Listed below are 9 crystals of space group P4/mmm that contain nickel with their density, elastic constant C33 and elastic constant C11, all calculated with PET-OMat-S using UPET 0.3.1.

| crystal | density (g/cm³) | C33 (GPa) | C11 (GPa) |
|---|---|---|---|
| NbIn2Ni9 | 9.225 | 236.3 | 243.2 |
| ZnAl3Ni4 | 6.584 | 184.9 | 181.0 |
| Mn3Ni8Pt | 9.803 | 236.6 | 243.4 |
| Mn2Ni5Pt | 10.409 | 234.0 | 242.4 |
| Al4CoNi2Ag | 6.256 | 152.9 | 245.3 |
| Fe4Co5Ni | 8.441 | 207.4 | 216.3 |
| Fe2NiIr | 11.993 | 266.2 | 174.1 |
| NbZnNi2 | 8.653 | 203.9 | 253.7 |
| CoNiGe4 | 7.407 | 177.3 | 168.4 |

The elastic constant C33 and the density tend to rise together across the table. Compared with Mn2Ni5Pt, NbIn2Ni9 goes against the tendency. Its elastic constant C33 is higher (236.3 GPa against 234.0 GPa), but its density is lower (9.225 g/cm³ against 10.409 g/cm³). For the 3 crystals that contain cobalt, the mean density is 7.368 g/cm³, against 9.444 g/cm³ for the rest. Fe2NiIr has the highest density in the set, 11.993 g/cm³, while Al4CoNi2Ag has the lowest density, 6.256 g/cm³.